Each of the 7 crystals that contain tin below is given with its refractive index, effective electron mass and density. These were calculated with PBEsol in the unnamed plane-wave code.

```
crystal      structure  long-wavelength refractive index  electron mass (mₑ)  density (g/cm³)
Cs2Sn2Br5Cl     Pmc2_1                              2.05               0.715            4.437
Hf2SiSnO8        I-4m2                              2.09               0.535            7.337
Ba3HfSn2O9       P-3m1                              2.16               0.292            7.623
Sr3ZrSn2O9        Pmm2                              2.10               0.277            5.977
Mg2SiSnN4           Pc                              2.28               0.260            4.266
Si2GeSn3N8          Pm                              2.35               0.244            5.175
KLaSn2O6        P4/mmm                              2.16               0.210            6.354
```

The density is highest for Ba3HfSn2O9 (7.623 g/cm³) and lowest for Mg2SiSnN4 (4.266 g/cm³). Knowing the density of a crystal here says little about its refractive index. Crystals that contain oxygen, 4 of them, have a mean density of 6.823 g/cm³. The remaining ones have a mean of 4.626 g/cm³.